We calculate the density, Young's modulus and elastic constant C44 of 14 crystals with the cubic perovskite structure with SevenNet-l3i5 in SevenNet, and the following table reports the results.

| crystal | density (g/cm³) | Young's modulus (GPa) | C44 (GPa) |
|---|---|---|---|
| SrRuSe3 | 5.526 | 13 | 7.3 |
| CsCaF3 | 3.973 | 67 | 23.1 |
| GaCoO3 | 5.836 | 92 | 41.2 |
| KMgF3 | 3.005 | 106 | 43.0 |
| LaAuO3 | 8.883 | 118 | 17.6 |
| AlCoO3 | 4.670 | 134 | 42.2 |
| CaTaO3 | 6.853 | 145 | 21.7 |
| BaRuO3 | 7.085 | 178 | 71.5 |
| SrNbO3 | 5.543 | 184 | 46.7 |
| MgTiO3 | 3.519 | 216 | 65.4 |
| TiGeO3 | 4.788 | 220 | 67.1 |
| LaAlO3 | 6.417 | 285 | 140.4 |
| ScAlO3 | 4.103 | 286 | 119.4 |
| YAlO3 | 5.291 | 306 | 138.6 |

Among these crystals, LaAlO3 has the highest elastic constant C44, 140.4 GPa, and SrRuSe3 the lowest, 7.3 GPa. A higher elastic constant C44 tends to go with a higher Young's modulus in this table. KMgF3 and CaTaO3 depart from the trend. With an elastic constant C44 of 43.0 GPa, KMgF3 exceeds CaTaO3 (21.7 GPa), yet the Young's modulus of KMgF3, 106 GPa, is lower than that of CaTaO3, 145 GPa. A mean elastic constant C44 of 110.2 GPa characterizes the 4 crystals that contain aluminium, compared with 40.5 GPa for the others. We see a steady rise in the elastic constant C44 when a single element moves down its group: ScAlO3 119.4 GPa, YAlO3 138.6 GPa, LaAlO3 140.4 GPa.